## Maximum atomic spin moment and density of states near the Fermi level in point defects in crystals that contain nickel

Values of maximum atomic spin moment and density of states near the Fermi level are given for 14 point defects in crystals that contain nickel. All were obtained from r2SCAN calculations performed with the unnamed code. The structures used here had been relaxed previously with a separate method, PBEsol.

| crystal | crystal structure | defect | max. spin moment of an atom (μB) | DOS within 0.4 eV of the Fermi level (states/eV per atom) |
|---|---|---|---|---|
| AlCoNiCu | I-4m2 | Co-on-Al antisite, cell of 32 atoms | 1.9 | 0.73 |
| Co3Ni3Pt2 | Pmmm | 8.33% Pd | 2.1 | 0.84 |
| Ni3O4 | Fd-3m | Cl-doped, cell of 28 atoms | 1.7 | 0.43 |
| CoNiCu | P3m1 | Co-on-Ni antisite, cell of 27 atoms | 2.0 | 0.83 |
| HfCoNiSi2 | C2/m | Co-on-Hf antisite, cell of 30 atoms | 1.3 | 0.49 |
| Ni5Pd | C2/m | Co-doped, cell of 36 atoms | 2.0 | 1.11 |
| Al3CoNi2 | P-3m1 | Ni-on-Al antisite (next to 2 Co and 6 Ni), cell of 36 atoms | 1.3 | 0.40 |
| Ni3Pt4 | Cm | 16.7% Ag | 1.0 | 0.88 |
| Al4CoNi3 | Im-3m | Sn-doped, cell of 32 atoms | 1.2 | 0.36 |
| Fe2CoNi2 | I4/mmm | Al-doped, cell of 25 atoms | 2.8 | 0.78 |
| Fe6Co3Ni2Pd | Cmmm | Co vacancy (next to 8 Fe, 3 Ni and 1 Pd), cell of 23 atoms | 3.0 | 0.76 |
| Ni7Pt | C2/m | 3.57% Pd | 0.9 | 1.09 |
| FeCo3Ni3Ge | P4mm | Al-doped, cell of 32 atoms | 3.0 | 0.67 |
| CoNiPd2 | Pmm2 | 25% Fe | 3.3 | 0.83 |

The maximum atomic spin moment ranges from 0.9 μB for Ni7Pt with 3.57% Pd to 3.3 μB for CoNiPd2 with 25% Fe. The maximum atomic spin moment does not vary in any consistent way with the density of states near the Fermi level among these crystals.

Co-doped Ni5Pd and Ni7Pt with 3.57% Pd have nearly the same density of states near the Fermi level (1.11 states/eV per atom and 1.09 states/eV per atom) but clearly different values of maximum atomic spin moment (2.0 μB and 0.9 μB). The 3 crystals that contain iron have a mean maximum atomic spin moment of 2.9 μB, the others a mean of 1.7 μB.